Computed volume per atom and Debye temperature: crystals of space group Pm-3m

The table lists volume per atom and Debye temperature for 11 crystals of space group Pm-3m, calculated with PBEsol in VASP 6.6.1.

| crystal | volume per atom (Å³) | elastic Debye temperature (K) |
|---|---|---|
| ZrV3C4 | 9.80 | 863 |
| MgCo3C | 10.37 | 650 |
| Mg8Ge3Sn | 22.43 | 397 |
| Ti3GaN4 | 9.45 | 761 |
| K4HI3 | 40.48 | 148 |
| CaZn3O4 | 10.75 | 554 |
| Ba3SrO4 | 19.83 | 324 |
| La4Bi3Sb | 34.79 | 194 |
| Ca3MgO4 | 12.74 | 708 |
| K4H3I | 31.80 | 217 |
| Mg3BiH3 | 21.08 | 323 |

K4HI3 shows the largest volume per atom here (40.48 Å³), while Ti3GaN4 shows the smallest (9.45 Å³). Broadly, a crystal with a higher Debye temperature has a smaller volume per atom. Compared with Ti3GaN4, ZrV3C4 has a higher Debye temperature (863 K, 761 K) and still a larger volume per atom (9.80 Å³, 9.45 Å³). Averaged over the 3 crystals that contain hydrogen, the volume per atom is 31.12 Å³. For the rest it is 16.27 Å³.